Crystals of space group Pm: calculated volume per atom and density

The volume per atom and density of 11 crystals of space group Pm are tabulated below. I obtained them from calculations with revPBE, carried out in SIESTA 5.4.2. I derived the mean atomic mass from each formula. It is not an output of the calculations.

```json
[
  {"crystal": "BeCd2HgSe4", "mean atomic mass (u)": 94, "volume per atom (Å³)": 27.2, "density (g/cm³)": 5.732},
  {"crystal": "Zn2PbBi", "mean atomic mass (u)": 137, "volume per atom (Å³)": 25.1, "density (g/cm³)": 9.048},
  {"crystal": "Pt4Si3Ge", "mean atomic mass (u)": 117, "volume per atom (Å³)": 16.1, "density (g/cm³)": 12.102},
  {"crystal": "Pd4Si3Ge", "mean atomic mass (u)": 73, "volume per atom (Å³)": 15.8, "density (g/cm³)": 7.651},
  {"crystal": "NiIr3Si4", "mean atomic mass (u)": 93, "volume per atom (Å³)": 14.2, "density (g/cm³)": 10.902},
  {"crystal": "Ni3Cu3Sn2", "mean atomic mass (u)": 76, "volume per atom (Å³)": 14.0, "density (g/cm³)": 8.977},
  {"crystal": "NiRu3Si4", "mean atomic mass (u)": 59, "volume per atom (Å³)": 13.6, "density (g/cm³)": 7.262},
  {"crystal": "Ni4Si3Ge", "mean atomic mass (u)": 49, "volume per atom (Å³)": 12.8, "density (g/cm³)": 6.355},
  {"crystal": "Co3PdSi4", "mean atomic mass (u)": 49, "volume per atom (Å³)": 12.8, "density (g/cm³)": 6.427},
  {"crystal": "ZrSi4GeN8", "mean atomic mass (u)": 28, "volume per atom (Å³)": 12.3, "density (g/cm³)": 3.751},
  {"crystal": "Si2GeN4", "mean atomic mass (u)": 26, "volume per atom (Å³)": 11.5, "density (g/cm³)": 3.805}
]
```

BeCd2HgSe4 has the largest volume per atom in the table, at 27.2 Å³, and Si2GeN4 the smallest volume per atom, at 11.5 Å³. Sorting the table by volume per atom puts most crystals in a similar order by mean atomic mass, so a larger volume per atom usually means a higher mean atomic mass. One exception is BeCd2HgSe4: its volume per atom is larger than that of Zn2PbBi (27.2 Å³ against 25.1 Å³), yet its mean atomic mass is lower (94 u against 137 u). The 8 crystals that contain silicon have a mean volume per atom of 13.6 Å³. For the others the mean is 22.1 Å³.